Below you will find c/a ratio, band gap and shortest interatomic distance of 6 crystals of two elements. The numbers come from r2SCAN calculations run in the unnamed plane-wave code.

```
crystal           c/a  band gap (eV)  shortest distance (Å)
AlN (wurtzite)  1.602           4.88                   1.89
VSi2 (P6_222)   1.396           0.00                   2.46
Al2Cu (I4/mcm)  0.798           0.00                   2.40
MgF2 (rutile)   0.659           8.06                   1.98
TiO2 (rutile)   0.643           2.22                   1.95
TaN (P-62m)     0.559           0.00                   2.04
```

Sorting by shortest interatomic distance mostly sorts by band gap in reverse: crystals with a larger shortest interatomic distance generally show a smaller band gap. MgF2 goes against this: its shortest interatomic distance is larger than that of AlN (1.98 Å against 1.89 Å), yet its band gap is larger (8.06 eV against 4.88 eV).